## Table of formation energy, volume per atom and band gap for crystals that contain strontium

For 14 crystals that contain strontium, the formation energy, volume per atom and band gap below were calculated with r2SCAN using VASP. The mean atomic mass is taken from the formula, not from any calculation.

```
crystal	formation energy (eV/atom)	volume per atom (Å³)	mean atomic mass (u)	band gap (eV)
Sr2VAlO6 (Fm-3m)	-3.165	10.965	35	1.5
SrHfFe2O6 (R3)	-2.637	11.757	47	1.8
SrNbO3 (R-3c)	-3.145	13.120	46	0.0
Sr2ZrNbO6 (I4/m)	-3.364	13.545	46	0.0
Sr3Hf2TaO9 (P4/mmm)	-3.516	13.612	63	0.0
SrHfO3 (P4/mbm)	-3.739	13.624	63	4.3
Ba2SrHf3O9 (Cmmm)	-3.742	14.234	69	4.2
Sr2Zr3SnO9 (P4/mmm)	-3.238	14.296	47	3.2
Sr2CdGeO5 (Pmm2)	-2.080	15.390	49	0.0
Sr2NF (R-3m)	-2.102	18.898	52	1.9
Sr2CuS3 (Immm)	-1.664	23.681	56	0.0
SrSnSe3 (P6_3mc)	-0.959	29.802	89	0.0
SrCaCd4Sb4 (C2/m)	-0.614	29.943	106	0.4
Rb2Sr8Si3S5 (Fmm2)	-1.140	31.594	62	0.0
```

Crystals with a larger volume per atom mostly have a higher formation energy. Against this, Ba2SrHf3O9 has a larger volume per atom than Sr2VAlO6 (14.234 Å³ against 10.965 Å³) but a lower formation energy (-3.742 eV/atom against -3.165 eV/atom). Of these crystals, Rb2Sr8Si3S5 has the largest volume per atom, at 31.594 Å³, and Sr2VAlO6 the smallest volume per atom, at 10.965 Å³.

These calculations say nothing about whether every crystal listed can be made. Some of them exist only on paper.